## Computed gap between filled and empty levels and maximum atomic spin moment for point defects in crystals that contain oxygen

Values for gap between filled and empty levels and maximum atomic spin moment of 14 point defects in crystals that contain oxygen come from MS2 calculations run in VASP 6.6.1. All structures had been relaxed with PBE before these runs.

| crystal | crystal structure | defect | gap between filled and empty levels (eV) | max. spin moment of an atom (μB) |
|---|---|---|---|---|
| LaCr2BO6 | R32 | Cr-on-La antisite, cell of 40 atoms | 1.81 | 2.69 |
| MgO2 | Pa-3 | 12.5% Cl | 1.68 | 0.57 |
| CaMoO4 | I4_1/a | 12.5% N | 1.01 | 0.50 |
| SiO2 | C2 | Ag-doped, cell of 24 atoms | 0.98 | 0.38 |
| FeH4Cl2O2 | C2/m | 25% N | 0.74 | 3.86 |
| ZnWO4 | P2/c | Cu-doped, cell of 24 atoms | 0.72 | 0.72 |
| KNbO3 | P4mm | Nb vacancy, cell of 29 atoms | 0.44 | 0.81 |
| ZrTiPb2O6 | Pmm2 | 8.33% P | 0.00 | 0.29 |
| SnO2 | Cmmm | Sn vacancy (site 2 of 2), −2.4% biaxial strain in the (110) plane, cell of 23 atoms | 0.00 | 0.52 |
| CsNaH2O2 | Pm | Na vacancy, cell of 47 atoms | 0.00 | 0.29 |
| Co3O4 | Fd-3m | Co vacancy (6-fold site), cell of 27 atoms | 0.00 | 2.68 |
| Mg2CoO4 | spinel | Mg-on-Co antisite, cell of 28 atoms | 0.00 | 3.15 |
| MgHf2ZnO6 | R3 | Hf vacancy (site 1 of 2), cell of 39 atoms | 0.00 | 0.60 |
| ScTaO4 | I4_1md | Ta vacancy, cell of 35 atoms | 0.00 | 0.86 |

There is no clear relation between the maximum atomic spin moment and the gap between filled and empty levels in this table.